# Summary of work function, mean nearest-neighbour distance and density of states near the Fermi level for films with (110) faces that contain nitrogen

All values in the table are calculated. They cover the work function, mean nearest-neighbour distance and density of states near the Fermi level of 9 films with (110) faces that contain nitrogen and come from PBEsol runs in Quantum ESPRESSO 7.5.

\begin{tabular}{lrrrrr}
\hline
crystal & crystal structure & film & work function (eV) & mean nearest-neighbour distance (Å) & DOS within 0.2 eV of the Fermi level (states/eV per atom) \\
\hline
Hf5C2N3(110) & I4/mmm & 9.1 Å & 2.7 & 2.184 & 0.199 \\
InB2N3(110) & – & 8 Å, In at the surface & 4.0 & 1.657 & 0.258 \\
HfTi2N3(110) & I4/mmm & 6.5 Å & 2.6 & 2.063 & 0.356 \\
TiNbCN(110) & P4/mmm & 6.5 Å & 3.4 & 2.101 & 0.398 \\
HfTiN2(110) & P4/mmm & 6.6 Å & 2.5 & 2.119 & 0.415 \\
ZrTiN2(110) & P4/mmm & 6.6 Å & 2.5 & 2.133 & 0.431 \\
ZrHf2Ti2N5(110) & I4/mmm & 4.4 Å & 2.8 & 2.127 & 0.511 \\
Ta2N(110) & I4\_1/amd & 6.2 Å & 3.8 & 2.034 & 0.831 \\
V2N(110) & I4\_1/amd & 4.2 Å & 3.8 & 1.883 & 1.169 \\
\hline
\end{tabular}

Of the crystals listed, 4 contain hafnium. Their mean work function is 2.6 eV, compared with 3.5 eV for the rest. Crystals with a larger work function tend to have a smaller mean nearest-neighbour distance. Not every pair fits. Hf5C2N3(110) has a work function of 2.7 eV and HfTiN2(110) one of 2.5 eV, yet the mean nearest-neighbour distance of Hf5C2N3(110) (2.184 Å) is larger than that of HfTiN2(110) (2.119 Å). The tendency also fails for ZrHf2Ti2N5(110) and HfTi2N3(110), where ZrHf2Ti2N5(110) has the larger work function, at 2.8 eV against 2.6 eV, while its mean nearest-neighbour distance of 2.127 Å is larger than the 2.063 Å of HfTi2N3(110).